Distance to the site's neighbours and substitution energy of iodine-doped crystals

We worked through 11 iodine-doped crystals in VASP, computing the distance to the site's neighbours and substitution energy of each with PBE, and the results went into the table below.

```
crystal     crystal structure                                                               defect  mean distance to neighbours (Å)  substitution energy (eV)
Li2MoSiTe6                 Cm                                            I-doped, cell of 30 atoms                           2.8731                    −0.434
TaS2                        –                                     I-doped, sheet, cell of 36 atoms                           2.9191                     0.228
Cd4TeSe3                 P3m1  I-doped, +2.4% biaxial strain in the (0001) plane, cell of 32 atoms                           3.0990                     0.551
Cd4Hg2Se5S               P3m1                                            I-doped, cell of 36 atoms                           3.0901                     0.568
PdSe2                    Pa-3                                            I-doped, cell of 24 atoms                           2.8365                     0.741
Ca3TeC                  Pm-3m                                            I-doped, cell of 35 atoms                           3.6377                     1.134
Zn2TeSe                  P3m1                                            I-doped, cell of 36 atoms                           2.9290                     1.317
FeSe2                    Pnnm                                            I-doped, cell of 24 atoms                           2.5642                     1.598
ZnSe                    I-4m2     I-doped, −1% biaxial strain in the (001) plane, cell of 32 atoms                           2.8306                     1.837
MgZnSeS                  Pmm2                                            I-doped, cell of 32 atoms                           2.9049                     1.862
ScSe                   I4/mmm   I-doped, −1.6% biaxial strain in the (001) plane, cell of 32 atoms                           2.9419                     2.660
```

We looked for a link between distance to the site's neighbours and substitution energy and, for these crystals, did not find a clear one. The distance to the site's neighbours alone did not settle the substitution energy. I-doped Zn2TeSe at 2.9290 Å and I-doped ScSe at 2.9419 Å were close in distance to the site's neighbours, yet their substitution energies were 1.317 eV and 2.660 eV. Of all the crystals, I-doped Ca3TeC had the largest distance to the site's neighbours, 3.6377 Å, and I-doped FeSe2 had the smallest distance to the site's neighbours, 2.5642 Å. For the defects, we used neutral charge states and energies relative to the pure elements, with which atoms were exchanged.